## Point defects in crystals that contain carbon compared by maximum atomic spin moment and gap between filled and empty levels

Below are the maximum atomic spin moment and gap between filled and empty levels of 11 point defects in crystals that contain carbon, all calculated in SIESTA 5.4.2 at the PBE level. Structures: relaxed with PBEsol before these calculations.

\begin{tabular}{lrrrr}
\hline
crystal & crystal structure & defect & max. spin moment of an atom (μB) & gap between filled and empty levels (eV) \\
\hline
NaAlH2CO5 & Imma & P-doped, cell of 40 atoms & 0.692 & 0.6 \\
Si5CN8 & I-4 & Si vacancy (site 2 of 2), cell of 55 atoms & 0.543 & 0.3 \\
ScAlTeC & R3m & Sc vacancy, cell of 27 atoms & 0.499 & 0.4 \\
BaCSNCl & P2\_1/m & 12.5\% As & 0.487 & 0.8 \\
Ti2Si3C5 & Cm & B-doped, cell of 30 atoms & 0.339 & 0.5 \\
C & Ia-3 & Ga-doped, cell of 32 atoms & 0.329 & 0.0 \\
Na2CO3 & C2/m & 25\% B & 0.272 & 0.0 \\
TiSiC2 & P3m1 & V-doped, cell of 48 atoms & 0.198 & 0.0 \\
Si2CO6 & C2 & B-doped, cell of 54 atoms & 0.196 & 0.0 \\
SrHfC3N6 & R3 & La-doped, cell of 44 atoms & 0.155 & 0.0 \\
RbC2N3 & Pbcm & Rb vacancy, cell of 23 atoms & 0.099 & 0.0 \\
\hline
\end{tabular}

P-doped NaAlH2CO5 has the largest maximum atomic spin moment in the table, 0.692 μB, and the Rb vacancy in RbC2N3 the smallest, 0.099 μB. Where the maximum atomic spin moment is larger, the gap between filled and empty levels tends to be larger too. The trend fails for the Si vacancy in Si5CN8 against BaCSNCl with 12.5% As. With the larger maximum atomic spin moment (0.543 μB against 0.487 μB), the Si vacancy in Si5CN8 has the smaller gap between filled and empty levels (0.3 eV against 0.8 eV).